Table of change in volume per atom and distance to the site's neighbours for point defects in crystals that contain tellurium

For 11 point defects in crystals that contain tellurium, change in volume per atom and distance to the site's neighbours were calculated with PBE+D3(BJ) using VASP. The results are given below.

\begin{tabular}{lrrrr}
\hline
crystal & crystal structure & defect & change in volume (\%) & mean distance to neighbours (Å) \\
\hline
NbWTe2S2 & P3m1 & 25\% Bi & -0.438 & 3.10 \\
BiSbTe2Se & R3m & 25\% Sn, +2.4\% biaxial strain in the (0001) plane & -0.312 & 3.04 \\
Pt5Te4Se5S & Cm & 20\% Sb & 5.963 & 2.95 \\
BiTeI & P6\_3mc & Se-doped, cell of 24 atoms & -2.284 & 2.94 \\
Mo4TeSe3S4 & P3m1 & In-doped, cell of 36 atoms & 1.701 & 2.84 \\
ZrTe2 & CdI2 type & 11.1\% Ta, +1.5\% biaxial strain in the (0001) plane & -0.258 & 2.83 \\
ReMoTeS3 & P3m1 & Sb-doped, cell of 24 atoms & 0.046 & 2.80 \\
Nb3VTe4Se4 & P3m1 & 25\% I & 1.028 & 2.79 \\
ZrPtTeSe3 & P3m1 & Bi-doped, cell of 24 atoms & 0.180 & 2.75 \\
TiPtTe2Se2 & P3m1 & 8.33\% Bi & 0.126 & 2.74 \\
PdTeSe & P3m1 & P-doped, cell of 36 atoms & -0.904 & 2.47 \\
\hline
\end{tabular}

The values of distance to the site's neighbours and change in volume per atom in the table are not related in a clear way. A close match in distance to the site's neighbours between Pt5Te4Se5S with 20% Sb and Se-doped BiTeI (2.95 Å, 2.94 Å) is accompanied by a clear difference in change in volume per atom (5.963 %, -2.284 %). The largest distance to the site's neighbours in the table belongs to NbWTe2S2 with 25% Bi (3.10 Å), the smallest to P-doped PdTeSe (2.47 Å).